The density of states near the Fermi level and maximum atomic spin moment of 19 crystals that contain manganese were calculated with LDA. The program was GPAW 26.7.0. The results are in the table. Before these calculations, the structures had been relaxed with PBEsol.

```
crystal            DOS within 0.2 eV of the Fermi level (states/eV per atom)  max. spin moment of an atom (μB)
MnNi5Pt2 (Cmmm)                                                        1.536                              3.00
Mn3Ge (P6_3/mmc)                                                       1.451                              1.23
MnFe3NiPt (Pm)                                                         1.392                              2.34
MnFe3NiPd (Pm)                                                         1.379                              2.34
MnNi5 (Cmmm)                                                           1.364                              2.79
MnCo2Ni5 (Cmmm)                                                        1.306                              2.52
MnFe3 (R-3m)                                                           1.262                              1.95
MnPd5 (Cmmm)                                                           1.252                              3.61
V2MnCo (P4/mmm)                                                        1.230                              0.70
MnPt5 (Cmmm)                                                           1.129                              3.45
MnFe2Ni5 (Cmmm)                                                        1.084                              2.53
Ti3Mn3InBi (Amm2)                                                      0.934                              1.92
MnAl2 (P4/mmm)                                                         0.842                              0.81
MnInGe (P4/nmm)                                                        0.826                              1.86
MnAuP (P-62m)                                                          0.764                              3.04
MnRuAs (P-62m)                                                         0.678                              3.28
MnSn2 (I4/mcm)                                                         0.583                              2.04
MnZnTe2 (P-6m2)                                                        0.547                              3.95
La2TiMnS6 (Fm-3m)                                                      0.500                              2.01
```

The density of states near the Fermi level ranges from 0.500 states/eV per atom for La2TiMnS6 to 1.536 states/eV per atom for MnNi5Pt2. Sort the crystals by density of states near the Fermi level. The maximum atomic spin moment then rises and falls without a clear trend. 6 crystals in the table contain nickel. Their mean density of states near the Fermi level is 1.344 states/eV per atom. The other crystals have a mean density of states near the Fermi level of 0.923 states/eV per atom. Consider MnNi5 1.364 states/eV per atom, MnPd5 1.252 states/eV per atom, MnPt5 1.129 states/eV per atom. Only one element is replaced, by the next one down the group. The density of states near the Fermi level goes down every time.